Computed Debye temperature, maximum zone-centre phonon frequency without LO shift, formation energy and minimum optical phonon frequency of crystals of three elements

Listed below are the Debye temperature, maximum zone-centre phonon frequency without LO shift, formation energy and minimum optical phonon frequency of 13 crystals of three elements. The values were calculated with SevenNet at the SevenNet-0+D3(BJ) level.

```
crystal    structure  elastic Debye temperature (K)  max. phonon at Γ, no LO shift (cm⁻¹)  formation energy (eV/atom)  min. optical phonon at Γ (cm⁻¹)
Na2Nb4O11       C2/m                            327                                946.26                     −2.4809                               73
Nb4Cu2O11       C2/m                            241                                843.84                     −2.0751                               35
BaZr2O5         C2/m                            406                                771.52                     −3.3068                               20
ScAlO3           R3c                            760                                715.87                     −3.3736                              234
Sc2CdO4       spinel                            457                                634.83                     −2.9364                              117
Sc3BiO6           R3                            460                                627.19                     −3.0583                              116
ScIn3O6           R3                            430                                582.93                     −2.1558                              125
Al2SbAs         Pmm2                            262                                335.64                     −0.2532                               42
Al3Ga4As7         P1                            299                                322.72                     −0.3710                               75
Al3Ga4As7         C2                            299                                321.33                     −0.3719                               73
AlGa4As5         R3m                            278                                310.52                     −0.3372                               40
Zn5SeS4         Imm2                            312                                297.37                     −0.8302                               61
Rb2K3Cl5        C2/m                            210                                150.81                     −2.1082                               65
```

As a general tendency, crystals whose formation energy is higher have a lower Debye temperature. An exception is provided by Al3Ga4As7 (P1) and Rb2K3Cl5: Al3Ga4As7 (P1) has the higher formation energy (−0.3710 eV/atom against −2.1082 eV/atom), yet its Debye temperature is higher (299 K against 210 K). The trend is also broken by Sc2CdO4 and BaZr2O5, since the formation energy of Sc2CdO4 (−2.9364 eV/atom) is higher than that of BaZr2O5 (−3.3068 eV/atom), while the Debye temperature of Sc2CdO4 (457 K) is higher than that of BaZr2O5 (406 K). The highest formation energy is found for Al2SbAs (−0.2532 eV/atom), the lowest for ScAlO3 (−3.3736 eV/atom). The 4 crystals that contain arsenic show a mean formation energy of −0.3333 eV/atom, compared with −2.4806 eV/atom for the remaining ones.